**Phosphorus-doped crystals: calculated substitution energy, change in volume per atom and distance to the site's neighbours**

The substitution energy, change in volume per atom and distance to the site's neighbours of 10 phosphorus-doped crystals were calculated with PET-MAD-S 1.6 in UPET, and the results are collected in the following table.

| crystal | crystal structure | defect | substitution energy (eV) | change in volume (%) | mean distance to neighbours (Å) |
|---|---|---|---|---|---|
| TaCu3Te4 | P-43m | P-doped, cell of 32 atoms | 0.52 | −1.7 | 2.32 |
| GaIn2Sb2As | Pmn2_1 | P-doped, cell of 24 atoms | 0.08 | −0.9 | 2.56 |
| BaZn2As2 | I4/mmm | P-doped, cell of 25 atoms | −0.03 | −0.8 | 2.47 |
| GaIn3As4 | R3m | P-doped, cell of 32 atoms | −0.05 | −0.7 | 2.52 |
| Si7Sn | P-43m | P-doped, cell of 32 atoms | 0.14 | −0.6 | 2.36 |
| Ge7SnC4 | Cm | P-doped, cell of 36 atoms | 0.77 | −0.6 | 1.99 |
| GaInSbAs | R3m | P-doped, +1.5% biaxial strain in the (0001) plane, cell of 28 atoms | 0.23 | −0.3 | 2.54 |
| NbMo3As4 | Pm | P-doped, −1% biaxial strain in the (001) plane, cell of 32 atoms | −0.71 | −0.2 | 2.65 |
| TaNbC | C2/m | P-doped, +1.5% biaxial strain in the (11-20) plane, cell of 24 atoms | 1.03 | 1.8 | 2.34 |
| W2MoN3 | R32 | P-doped, cell of 24 atoms | 1.10 | 4.3 | 2.36 |

The substitution energy is highest for P-doped W2MoN3, at 1.10 eV, and lowest for P-doped NbMo3As4, at −0.71 eV. The distance to the site's neighbours and the substitution energy tend to move in opposite directions: where the distance to the site's neighbours is larger, the substitution energy is usually lower. P-doped W2MoN3 and P-doped TaCu3Te4 go against this tendency. P-doped W2MoN3 has the larger distance to the site's neighbours (2.36 Å against 2.32 Å), yet its substitution energy is higher: 1.10 eV against 0.52 eV. If we split the table, the 5 crystals that contain arsenic come to a mean substitution energy of −0.10 eV, and the remaining ones to 0.71 eV.

The defect energies are for neutral defects, with atoms exchanged with the pure elements.